Using the unnamed code with PBEsol, we computed the defect formation energy, maximum shift of a host atom and outward shift of the neighbours for a set of 14 point defects in crystals that contain boron, listed in the table that follows.

```
crystal,crystal structure,defect,defect formation energy (eV),max. shift of a host atom (Å),mean outward shift of neighbours (Å)
Ga2InB2Sb5,R3m,"Ga vacancy (site 2 of 2), cell of 29 atoms",0.898,0.448,-0.40
GaB2As2N,P3m1,"B-on-Ga antisite, cell of 54 atoms",1.628,0.301,-0.30
AlB5Sb6,P3m1,"B vacancy (site 5 of 5), cell of 47 atoms",0.473,0.105,-0.08
Fe2CoNiB2,Fmm2,"Co vacancy, cell of 35 atoms",1.689,0.124,-0.04
LaIr3B2,P6/mmm,"La vacancy, cell of 35 atoms",3.367,0.366,-0.03
VMoB4,Pmmm,"V-on-Mo antisite, cell of 24 atoms",-1.399,0.036,-0.03
Fe2B,I4/mcm,"B-on-Fe antisite, cell of 24 atoms",2.844,0.164,-0.02
FeCo2NiB2,Cm,"Co-on-Ni antisite, cell of 36 atoms",-0.137,0.023,0.00
MgAl3B8,Pmmm,"Mg-on-Al antisite (site 2 of 2), cell of 48 atoms",-0.421,0.029,0.03
BN,wurtzite,"N vacancy, cell of 35 atoms",7.988,0.092,0.03
TiNbB2,Amm2,"Ti vacancy, cell of 27 atoms",5.277,0.102,0.04
Al2GaB2As5,Imm2,"As-on-Al antisite (site 2 of 2), cell of 50 atoms",2.220,0.140,0.12
Mg3Ni20B6,Fm-3m,"Mg-on-Ni antisite (3-fold site), cell of 29 atoms",0.970,0.266,0.14
InBP2,P3m1,"P vacancy (4-fold site), cell of 35 atoms",-0.474,0.407,0.29
```

We see no clear connection between the maximum shift of a host atom and the outward shift of the neighbours across these crystals. The Ga vacancy in Ga2InB2Sb5 stands out with the largest maximum shift of a host atom in the table (0.448 Å), and the Co-on-Ni antisite in FeCo2NiB2 has the smallest maximum shift of a host atom (0.023 Å). Averaged over the 3 crystals that contain gallium, the maximum shift of a host atom is 0.296 Å. For the others it is 0.156 Å. All defects here are neutral. Their energies are for atoms exchanged with the pure elements.